We calculated the volume per atom and formation energy of 7 crystals that contain thallium with PET-MAD-S 1.6, running UPET, and the values are set out in the table below.

```
crystal,structure,volume per atom (Å³),formation energy (eV/atom)
Mg10AlTl,C2,22.1,-0.0039
Tl3AsSe3,R3m,30.5,-0.3914
RbTlPb2I6,P4/mmm,49.8,-1.0032
Tl2SnPbI6,P4/mmm,47.9,-0.7060
Tl3SbS4,I-43m,29.1,-0.4164
KTiTlF6,P3m1,15.3,-3.2971
Lu3TlC,Pm-3m,21.4,-0.6541
```

No clear relation between the formation energy and the volume per atom appeared in this table. The volume per atom ranged from 15.3 Å³ for KTiTlF6 to 49.8 Å³ for RbTlPb2I6.